The table lists 8 crystals that contain germanium together with their densities of states near the Fermi level, as calculated with TM in VASP 6.6.1. Before these calculations, we relaxed all structures with PBEsol. We did not calculate the mean atomic mass. It is simply worked out from the formula.

| crystal | mean atomic mass (u) | DOS within 0.2 eV of the Fermi level (states/eV per atom) |
|---|---|---|
| MnAlGe (P4/nmm) | 51.5 | 0.39 |
| Mg2Ge3 (C2/m) | 53.3 | 0.44 |
| Al2Ge3 (Fmmm) | 54.4 | 0.46 |
| Mn3Ge (Cu3Au type) | 59.4 | 1.03 |
| TiCoGe (P-62m) | 59.8 | 0.70 |
| FeGe (P6/mmm) | 64.2 | 0.67 |
| Zn2Ge3 (C2/m) | 69.7 | 0.37 |
| Cd2Ge3 (C2/m) | 88.5 | 0.44 |

Knowing the mean atomic mass of a crystal in this table tells us little about its density of states near the Fermi level. None of the other crystals reaches the density of states near the Fermi level of Mn3Ge, which is 1.03 states/eV per atom, and none goes below that of Zn2Ge3, which is 0.37 states/eV per atom.